Young's modulus, maximum zone-centre phonon frequency without LO shift, bulk modulus and mean nearest-neighbour distance of crystals of three elements

For this exercise we computed the Young's modulus, maximum zone-centre phonon frequency without LO shift, bulk modulus and mean nearest-neighbour distance of 13 crystals of three elements with PET-OMat-S, using UPET 0.3.1, and collected the results in the following table.

```
crystal   structure  Young's modulus (GPa)  max. phonon at Γ, no LO shift (cm⁻¹)  bulk modulus (GPa)  mean nearest-neighbour distance (Å)
Al6PN5         P3m1                    227                                   810              153.37                               1.9401
Ta8Nb2C5       C2/m                    283                                   663              227.91                               2.1923
GaIn5N6          Pm                    157                                   586              124.01                               2.1097
TiNb2N3      P4/mmm                    273                                   569              274.67                               2.1681
Al2CoCu        Cmme                    192                                   501              142.75                               2.5100
SiGeSn2          Cm                     80                                   426               48.67                               2.5558
AlCuIr         Pmmm                    152                                   391              146.79                               2.5153
NaGaS2       I4/mcm                     36                                   374               31.29                               2.5133
AlCu3Pt         R3m                    152                                   323              150.24                               2.5747
Cr2AsP        P-6m2                    123                                   299               58.57                               2.4462
FeCo4Ni3       P3m1                    214                                   287              158.79                               2.4621
NaAg3Cl4      P-43m                     10                                   192               25.93                               2.6303
Mn4GeTe5       R-3m                     63                                   171               43.54                               2.9072
```

Crystals with a higher maximum zone-centre phonon frequency without LO shift tend to have a smaller mean nearest-neighbour distance. You can see an exception in SiGeSn2 and Cr2AsP: SiGeSn2 has the higher maximum zone-centre phonon frequency without LO shift of the two, 426 cm⁻¹ compared with 299 cm⁻¹, and still its mean nearest-neighbour distance (2.5558 Å) is larger than that of Cr2AsP (2.4462 Å). A mean maximum zone-centre phonon frequency without LO shift of 655 cm⁻¹ is found for the 3 crystals that contain nitrogen, against 363 cm⁻¹ for all the others.